I calculated the densities of states near the Fermi level of 10 crystals that contain hafnium with LDA, using GPAW 26.7.0, and put the results in the table below. The structures were relaxed beforehand with PBEsol, not with the method used for these values. The average atomic mass is fixed by the formula, so it doesn't depend on the calculations.

```json
[
  {"crystal": "HfNi2Sb", "structure": "P6_3/mmc", "mean atomic mass (u)": 104, "DOS within 0.2 eV of the Fermi level (states/eV per atom)": 0.694},
  {"crystal": "Hf3VN4", "structure": "Pm-3m", "mean atomic mass (u)": 80, "DOS within 0.2 eV of the Fermi level (states/eV per atom)": 0.521},
  {"crystal": "Hf2MoN3", "structure": "P-3m1", "mean atomic mass (u)": 82, "DOS within 0.2 eV of the Fermi level (states/eV per atom)": 0.445},
  {"crystal": "HfTi2CN2", "structure": "Imm2", "mean atomic mass (u)": 52, "DOS within 0.2 eV of the Fermi level (states/eV per atom)": 0.361},
  {"crystal": "ZrHfTiN3", "structure": "P3m1", "mean atomic mass (u)": 60, "DOS within 0.2 eV of the Fermi level (states/eV per atom)": 0.340},
  {"crystal": "Hf3SiN4", "structure": "Pm-3m", "mean atomic mass (u)": 77, "DOS within 0.2 eV of the Fermi level (states/eV per atom)": 0.286},
  {"crystal": "ZrHf2CN2", "structure": "P3m1", "mean atomic mass (u)": 81, "DOS within 0.2 eV of the Fermi level (states/eV per atom)": 0.274},
  {"crystal": "Zr3HfSi4", "structure": "Pm", "mean atomic mass (u)": 71, "DOS within 0.2 eV of the Fermi level (states/eV per atom)": 0.258},
  {"crystal": "HfTiSi4", "structure": "Amm2", "mean atomic mass (u)": 56, "DOS within 0.2 eV of the Fermi level (states/eV per atom)": 0.233},
  {"crystal": "HfTiSe4", "structure": "Cmmm", "mean atomic mass (u)": 90, "DOS within 0.2 eV of the Fermi level (states/eV per atom)": 0.165}
]
```

The density of states near the Fermi level tells you little about the mean atomic mass in this table. I don't see a consistent pattern. HfNi2Sb has the highest density of states near the Fermi level in the table at 0.694 states/eV per atom, and HfTiSe4 has the lowest density of states near the Fermi level at 0.165 states/eV per atom.